## Maximum shift of a host atom and density of states near the Fermi level of point defects in crystals that contain copper

For this exercise we take 11 point defects in crystals that contain copper and tabulate their maximum shift of a host atom and density of states near the Fermi level, values that were calculated with PBEsol using Quantum ESPRESSO.

```
crystal   crystal structure                                                                     defect  max. shift of a host atom (Å)  DOS within 0.4 eV of the Fermi level (states/eV per atom)
CuW                  P4/mmm  Cu-on-W antisite, −3% biaxial strain in the (001) plane, cell of 32 atoms                            0.0                                                      0.612
Al2Cu          antifluorite                                               Cu vacancy, cell of 23 atoms                            0.0                                                      0.304
Cu                      fcc                                           H interstitial, cell of 28 atoms                            0.0                                                      0.285
AlCuRu                 Fmmm                                        Ru-on-Cu antisite, cell of 24 atoms                            0.1                                                      0.616
Al3Ni2Cu               P4mm                                        Ni-on-Cu antisite, cell of 24 atoms                            0.1                                                      0.370
Cu2As                P4/nmm                                               As vacancy, cell of 23 atoms                            0.1                                                      0.321
CaCuO2               P4/mmm                                               Cu vacancy, cell of 31 atoms                            0.1                                                      0.201
CuO                P4_2/mmc                                               Cu vacancy, cell of 31 atoms                            0.2                                                      0.532
Al4CuRu                R-3m                                Al vacancy (10-fold site), cell of 23 atoms                            0.3                                                      0.441
CdCu3S4                P3m1                                  S vacancy (site 4 of 4), cell of 31 atoms                            0.6                                                      0.562
LaYCuO4                I4mm                                           Y interstitial, cell of 36 atoms                            1.7                                                      0.066
```

Sorting the crystals by maximum shift of a host atom leaves the density of states near the Fermi level scattered, so within this table the two are not clearly related.